### Computed values for crystals of the CdI2 type: band gaps

The following data cover 9 crystals of the CdI2 type. Their band gaps were calculated with HSE06+D3(BJ), using VASP 6.6.1. The geometries were taken from an earlier relaxation with r2SCAN+D3(BJ). The column of mean atomic mass follows directly from each formula rather than from the calculations.

| crystal | band gap (eV) | mean atomic mass (u) |
|---|---|---|
| NiO2 | 2.3 | 30.2 |
| SiS2 | 2.2 | 30.7 |
| GeS2 | 1.5 | 45.6 |
| ZrS2 | 1.7 | 51.8 |
| SnS2 | 2.3 | 60.9 |
| VSe2 | 0.0 | 69.6 |
| TaS2 | 0.0 | 81.7 |
| PtS2 | 1.1 | 86.4 |
| NbTe2 | 0.0 | 116.0 |

On the whole, a larger band gap goes with a lower mean atomic mass. Compare SnS2 with GeS2: the band gap is 2.3 eV for SnS2 and 1.5 eV for GeS2, so larger for SnS2, whereas the mean atomic mass of SnS2, 60.9 u, is higher than that of GeS2, 45.6 u. The series SiS2 2.2 eV, GeS2 1.5 eV, SnS2 2.3 eV shows no steady trend in band gap down the group.